The band gap and density of crystals of space group P4_2/mnm from calculation

The band gap and density reported here for 12 crystals of space group P4_2/mnm are calculated values. I obtained them with PBE, as implemented in VASP 6.6.1, and list them in the table. I obtained the mean atomic mass from the chemical formula alone, not from the calculations.

```
crystal  mean atomic mass (u)  band gap (eV)  density (g/cm³)
BN                         12            4.8            3.308
MgS                        28            3.3            1.945
Al3Fe                      34            0.1            3.632
GaSi2S2                    38            0.0            2.054
Ca                         40            0.0            1.579
ZnS                        49            2.2            3.802
ZrS2                       52            0.5            3.667
Si2Ge3                     55            0.0            3.658
Zr2C                       65            0.0            6.273
Rb2Si                      66            0.0            2.057
Be2Tl                      74            0.0            6.723
CdTe                      120            0.7            5.210
```

As a rule, though not without exception, a crystal with a higher mean atomic mass also has a higher density here. The trend breaks down for Ca relative to BN. Its mean atomic mass is higher, at 40 u against 12 u, but its density is lower, at 1.579 g/cm³ against 3.308 g/cm³.

Ca has heavier atoms than BN and is nevertheless less dense. This is because each atom of Ca occupies 42.2 Å³, compared with 6.2 Å³ in BN, which more than offsets the higher mass. The calculated density is lowest for Ca, with 1.579 g/cm³, and highest for Be2Tl, with 6.723 g/cm³. The crystals Zr2C and Rb2Si have nearly the same mean atomic mass, 65 u and 66 u, yet their densities differ clearly, 6.273 g/cm³ against 2.057 g/cm³.